Band gaps of crystals of space group P4/mmm

The band gaps shown below were not measured but calculated, with G0W0@r2SCAN in VASP 6.6.1, for 7 crystals of space group P4/mmm. The geometry of each crystal was taken from a previous relaxation, which used HSE06 as its method. One column needs no calculation at all: the mean atomic mass comes straight from the formula of each crystal.

```
crystal    mean atomic mass (u)  band gap (eV)
Mg3BN3                     18.0           1.74
KMg4As2P                   39.6           2.15
Sr2HfTiO6                  49.8           3.72
Ca2HfTiO6                  40.3           3.73
Ba2HfTiO6                  59.7           3.48
Ba2ZrTiO6                  51.0           3.45
Ba3ZnP2O                   79.3           1.40
```

If we sort the table by band gap, Ca2HfTiO6 comes out on top with 3.73 eV, and Ba3ZnP2O sits at the bottom with 1.40 eV. For these crystals, the band gap varies without any clear link to the mean atomic mass. Calculations like these cannot tell us whether every one of these crystals can actually be made, and some of them exist only on paper.